The values in the following table are the band gap and effective electron mass of 10 crystals that contain oxygen. I obtained them from RPBE calculations carried out in GPAW. Before these calculations I relaxed the crystal structures with a different method, PBEsol. The column of mean atomic mass needs no calculation, since the formula fixes it.

```
crystal           band gap (eV)  mean atomic mass (u)  electron mass (mₑ)
Cd2SiGeO6 (R3)              2.2                 42.15               0.246
MgTa2O6 (Cmmm)              2.6                 53.58               0.964
SnSiO4 (C2)                 3.1                 35.13               0.654
HfGeO4 (P-42_1m)            2.7                 52.52               0.445
Sc2TiSiO7 (Cm)              4.2                 25.26               3.239
TiGe3O6 (P4/mmm)            2.0                 36.18               0.283
Cu2O (Pn-3m)                0.6                 47.70               0.944
TiPb3O6 (P4/mmm)            0.4                 76.55               0.228
ZrGeO4 (Pc)                 3.7                 37.98               0.966
Na3AgH4O4 (Cm)              1.3                 20.41               0.442
```

The band gap ranges from 0.4 eV for TiPb3O6 to 4.2 eV for Sc2TiSiO7. On the whole, the effective electron mass is larger where the band gap is larger. The tendency does not hold for Cd2SiGeO6 and Cu2O: with 2.2 eV the band gap of Cd2SiGeO6 is larger than the 0.6 eV of Cu2O, while the effective electron mass of Cd2SiGeO6, 0.246 mₑ, is smaller than that of Cu2O, 0.944 mₑ. Averaged over the 3 crystals that contain silicon, the band gap comes to 3.2 eV, against 1.9 eV for the rest.

RPBE usually gives band gaps below the measured ones. I cannot tell from these calculations whether every one of these crystals can be made. Some are known only on paper.